The following table collects surface energy and mean nearest-neighbour distance for 15 films with (110) faces. These are calculated values, obtained with PBEsol using VASP.

```json
[
  {"crystal": "HfSnO4(110)", "crystal structure": "I4_1md", "film": "7.2 Å", "surface energy (J/m²)": 1.38, "mean nearest-neighbour distance (Å)": 1.999},
  {"crystal": "ZnO(110)", "crystal structure": "rock salt", "film": "9.0 Å", "surface energy (J/m²)": 1.60, "mean nearest-neighbour distance (Å)": 2.046},
  {"crystal": "MgTaN2(110)", "crystal structure": "P4/mmm", "film": "6.5 Å", "surface energy (J/m²)": 1.39, "mean nearest-neighbour distance (Å)": 2.104},
  {"crystal": "TaNbC2(110)", "crystal structure": "P4/mmm", "film": "4.5 Å", "surface energy (J/m²)": 1.93, "mean nearest-neighbour distance (Å)": 2.131},
  {"crystal": "VCoSi(110)", "crystal structure": "half-Heusler", "film": "11.4 Å", "surface energy (J/m²)": 2.99, "mean nearest-neighbour distance (Å)": 2.272},
  {"crystal": "Cu(110)", "crystal structure": "fcc", "film": "6.3 Å", "surface energy (J/m²)": 1.87, "mean nearest-neighbour distance (Å)": 2.449},
  {"crystal": "Ni2Mo(110)", "crystal structure": "Immm", "film": "6.3 Å", "surface energy (J/m²)": 2.58, "mean nearest-neighbour distance (Å)": 2.504},
  {"crystal": "LuS(110)", "crystal structure": "rock salt", "film": "5.6 Å", "surface energy (J/m²)": 1.21, "mean nearest-neighbour distance (Å)": 2.607},
  {"crystal": "Ti(110)", "crystal structure": "fcc", "film": "5.7 Å", "surface energy (J/m²)": 2.10, "mean nearest-neighbour distance (Å)": 2.694},
  {"crystal": "VAu4(110)", "crystal structure": "I4/m", "film": "4.5 Å", "surface energy (J/m²)": 1.34, "mean nearest-neighbour distance (Å)": 2.701},
  {"crystal": "YRh(110)", "crystal structure": "CsCl type", "film": "4.8 Å", "surface energy (J/m²)": 1.28, "mean nearest-neighbour distance (Å)": 2.743},
  {"crystal": "LiI(110)", "crystal structure": "rock salt", "film": "10.5 Å", "surface energy (J/m²)": 0.24, "mean nearest-neighbour distance (Å)": 2.834},
  {"crystal": "PbS(110)", "crystal structure": "rock salt", "film": "14.6 Å", "surface energy (J/m²)": 0.50, "mean nearest-neighbour distance (Å)": 2.843},
  {"crystal": "SnSb(110)", "crystal structure": "rock salt", "film": "12.9 Å", "surface energy (J/m²)": 0.47, "mean nearest-neighbour distance (Å)": 2.941},
  {"crystal": "In(110)", "crystal structure": "bcc", "film": "10.5 Å", "surface energy (J/m²)": 0.39, "mean nearest-neighbour distance (Å)": 3.180}
]
```

- There is a tendency in the table for the mean nearest-neighbour distance to be smaller where the surface energy is higher.
- We should not read too much into this tendency. For Ni2Mo(110) the surface energy is 2.58 J/m² and for HfSnO4(110) it is 1.38 J/m², so Ni2Mo(110) has the higher surface energy. Its mean nearest-neighbour distance, however, is larger, at 2.504 Å against 1.999 Å.
- Among the crystals in the table, In(110) has the largest mean nearest-neighbour distance (3.180 Å), and HfSnO4(110) has the smallest mean nearest-neighbour distance (1.999 Å).